**Calculated volume per atom, density and formation energy for crystals of three elements**

Below are the volume per atom, density and formation energy for 7 crystals of three elements. All values are my own calculations, done with LDA in VASP.

```
crystal   structure  volume per atom (Å³)  density (g/cm³)  formation energy (eV/atom)
Ga2InAs3       Imm2                 23.76            5.579                       −0.27
GaIn2S4        P3m1                 22.86            4.438                       −0.58
Al3CuPt        P3m1                 15.05            7.492                       −0.63
Hf3Ge3N8         Pm                 13.84            7.417                       −0.99
TiWO5        Pmn2_1                 12.79            5.782                       −2.80
TaWN           R-3m                 12.35           16.970                       −0.68
HfTa2N3         P-6                 11.44           14.085                       −1.74
```

On the whole, the formation energy is higher where the volume per atom is larger. An exception is Hf3Ge3N8: its volume per atom is larger than that of TaWN (13.84 Å³ against 12.35 Å³), yet its formation energy is lower (−0.99 eV/atom against −0.68 eV/atom).

I split the table: the 3 crystals that contain nitrogen average 12.54 Å³ in volume per atom, the remaining ones 18.62 Å³. Of all entries, Ga2InAs3 comes out with the largest volume per atom (23.76 Å³). The smallest volume per atom is that of HfTa2N3, at 11.44 Å³.

Volumes from LDA tend to be a little smaller than measured ones, which makes the densities a little too high.